For this exercise, the lattice parameter a, density and lattice parameter b of 9 crystals of space group Pmmn that contain tin were calculated with PET-OMAD-S, using UPET 0.3.1, and collected in the table below. The column for mean atomic mass did not come from the calculations. It was worked out from the formula.

```
crystal,a (Å),mean atomic mass (u),density (g/cm³),b (Å)
CdSnSbCl,4.071,97,6.21,4.2256
CdSnSbBr,4.110,108,6.59,4.2571
CdSnSbI,4.184,120,6.75,4.2705
Ni3Sn,4.210,74,9.86,5.2579
Cu3Sn,4.256,77,9.31,5.4326
Ag2PdSn,4.671,110,10.69,5.6181
Cu2AuSn,4.314,111,11.93,5.7766
Ag3Sn,4.751,111,10.15,5.9169
SnPbTeS,4.282,121,7.12,6.1125
```

In this set, the lattice parameter b ranged from 4.2256 Å for CdSnSbCl to 6.1125 Å for SnPbTeS. The table showed a tendency for the lattice parameter b to be larger in crystals whose lattice parameter a was larger. This did not hold for Ag2PdSn and SnPbTeS. Although the lattice parameter a was larger for Ag2PdSn (4.671 Å) than for SnPbTeS (4.282 Å), the lattice parameter b of Ag2PdSn (5.6181 Å) was smaller than that of SnPbTeS (6.1125 Å). We split the table into the 3 crystals that contain cadmium and the others. The mean lattice parameter b was 4.2511 Å for the first group and 5.6858 Å for the second. Along the series CdSnSbCl 4.2256 Å, CdSnSbBr 4.2571 Å, CdSnSbI 4.2705 Å, where one element moved down its group, the lattice parameter b grew steadily. A useful comparison was that of CdSnSbI with Ni3Sn. Their lattice parameters a of 4.184 Å and 4.210 Å were almost equal, while their lattice parameters b of 4.2705 Å and 5.2579 Å were not.